**Crystals of space group P3m1: calculated minimum direct gap and effective hole mass**

The following values of minimum direct gap and effective hole mass for 6 crystals of space group P3m1 are calculated, not measured. The calculations used revPBE as implemented in Quantum ESPRESSO 7.5. The crystal structures were relaxed beforehand with PBEsol.

| crystal | minimum direct gap (eV) | hole mass (mₑ) |
|---|---|---|
| HfSiC2 | 1.0 | 0.86 |
| ZnHgS2 | 0.6 | 0.26 |
| AlGaB2N4 | 3.0 | 1.12 |
| ZrSiC2 | 0.8 | 0.63 |
| MgHgS2 | 0.9 | 0.36 |
| BeHgS2 | 0.9 | 0.42 |

There is a broad tendency for the effective hole mass and the minimum direct gap to rise together, with some exceptions. The tendency does not hold for ZrSiC2 and MgHgS2. Although ZrSiC2 has a larger effective hole mass (0.63 mₑ, against 0.36 mₑ for MgHgS2), its minimum direct gap of 0.8 eV is smaller than the 0.9 eV of MgHgS2.